**Comparing lattice parameter a and Debye temperature across crystals with the rock-salt structure that contain selenium**

We calculated the lattice parameter a and Debye temperature of 6 crystals with the rock-salt structure that contain selenium with SevenNet-l3i5. The calculations were run in SevenNet 0.13.0. The results are in the table.

```
crystal   a (Å)  elastic Debye temperature (K)
PbSe     6.2202                            176
SnSe     6.0610                            209
YSe      5.7845                            232
CdSe     5.7493                            233
LaSe     6.1045                            232
InSe     5.9356                            188
```

CdSe has the highest Debye temperature in the table, at 233 K. PbSe has the lowest Debye temperature, at 176 K. There is a trend in the table. Crystals with a larger lattice parameter a tend to have a lower Debye temperature. The trend does not hold for LaSe and InSe. LaSe has a lattice parameter a of 6.1045 Å and InSe one of 5.9356 Å. Still, the Debye temperature of LaSe is higher: 232 K against 188 K.